This entry collects the longitudinal speed of sound, Young's modulus and Debye temperature of 14 crystals of three elements. All values come from MACE-MPA-0 calculations run in MACE 0.3.16.

| crystal | longitudinal speed of sound (km/s) | Young's modulus (GPa) | elastic Debye temperature (K) |
|---|---|---|---|
| Y3ScB8 (P6/mmm) | 8.587 | 329.56 | 786.1 |
| MgNbC2 (P4/mmm) | 8.186 | 264.58 | 659.0 |
| TaNb3N4 (Cm) | 7.577 | 409.07 | 600.2 |
| Ta2MoSi6 (I4/mmm) | 6.964 | 344.50 | 565.0 |
| Ni3PdSi8 (Cmmm) | 6.236 | 90.80 | 357.0 |
| Lu2Hf2O7 (Fd-3m) | 5.848 | 265.99 | 465.7 |
| TaNbAs4 (P2/c) | 5.395 | 205.55 | 384.0 |
| GaAlAs2 (P-4m2) | 5.240 | 88.73 | 325.1 |
| AlInS3 (R-3c) | 5.183 | 65.48 | 304.3 |
| YTaGe2 (Pmc2_1) | 4.892 | 162.26 | 328.2 |
| MgTeO4 (Cmcm) | 4.755 | 83.88 | 384.9 |
| K2MgO2 (Immm) | 4.531 | 31.66 | 279.9 |
| ZrTa8Nb (P-1) | 3.706 | 69.04 | 164.5 |
| ThLaZn4 (Pmmm) | 3.381 | 72.63 | 224.4 |

No crystal here exceeds Y3ScB8 in longitudinal speed of sound, and none falls below ThLaZn4, whose value of 3.381 km/s compares with 8.587 km/s for Y3ScB8. On the whole, the longitudinal speed of sound follows the Debye temperature. Where the Debye temperature is higher, the longitudinal speed of sound is usually higher too. Not every pair follows it, however. For MgTeO4 the Debye temperature is 384.9 K and for GaAlAs2 it is 325.1 K, so MgTeO4 has the higher Debye temperature, but its longitudinal speed of sound of 4.755 km/s is lower than the 5.240 km/s found for GaAlAs2.